Point defects in crystals that contain platinum: calculated defect formation energy and density of states near the Fermi level

Using PBEsol in Quantum ESPRESSO, we calculate the defect formation energy and density of states near the Fermi level for each of 15 point defects in crystals that contain platinum. The table shows the values.

| crystal | crystal structure | defect | defect formation energy (eV) | DOS within 0.4 eV of the Fermi level (states/eV per atom) |
|---|---|---|---|---|
| PtRuRe2Si2 | Pmn2_1 | Pt vacancy, cell of 23 atoms | 1.6 | 0.61 |
| PtRh | R-3m | Pt-on-Rh antisite, cell of 32 atoms | 0.0 | 1.55 |
| Pt4Si3Ge | Pmc2_1 | N interstitial, cell of 33 atoms | 1.7 | 0.24 |
| CoPtO2 | R-3m | O vacancy, cell of 27 atoms | 3.5 | 0.33 |
| Pt2Si | I4/mmm | Pt-on-Si antisite, cell of 24 atoms | 1.6 | 0.39 |
| PtIrSi2 | Pmc2_1 | Ir vacancy, cell of 31 atoms | 2.5 | 0.21 |
| Al4Ni3Pt | P4/mmm | Al vacancy (13-fold site), cell of 31 atoms | 2.0 | 0.44 |
| PtRu2 | Immm | Pt vacancy, cell of 26 atoms | 2.8 | 0.96 |
| CdPt3 | Cu3Au type | C interstitial, cell of 33 atoms | 0.8 | 0.76 |
| FeCo2Ni4Pt | P-4m2 | Pt vacancy, cell of 31 atoms | 2.2 | 1.10 |
| AlPt | CsCl type | Al vacancy, cell of 31 atoms | -0.5 | 0.35 |
| Al3CuPt | P3m1 | Al-on-Cu antisite, cell of 30 atoms | 1.4 | 0.25 |
| AuPt | R-3m | Pt vacancy, cell of 31 atoms | 1.5 | 0.67 |
| Ti2NiPtSi2 | Pmn2_1 | Ni-on-Si antisite (next to 1 Ni, 3 Pt and 5 Ti), cell of 24 atoms | 2.2 | 0.65 |
| Nb3Pt | Pm-3n | Nb-on-Pt antisite, cell of 32 atoms | 2.0 | 0.97 |

In this table, density of states near the Fermi level and defect formation energy show no clear relation. The Ir vacancy in PtIrSi2 gives the lowest density of states near the Fermi level we find in this table, 0.21 states/eV per atom, while the Pt-on-Rh antisite in PtRh gives the highest density of states near the Fermi level, 1.55 states/eV per atom. We split the table into the 3 crystals that contain aluminium and the others. The mean density of states near the Fermi level is 0.35 states/eV per atom for the first group and 0.70 states/eV per atom for the second.

All defects here are neutral. Their energies assume that atoms are exchanged with the pure elements.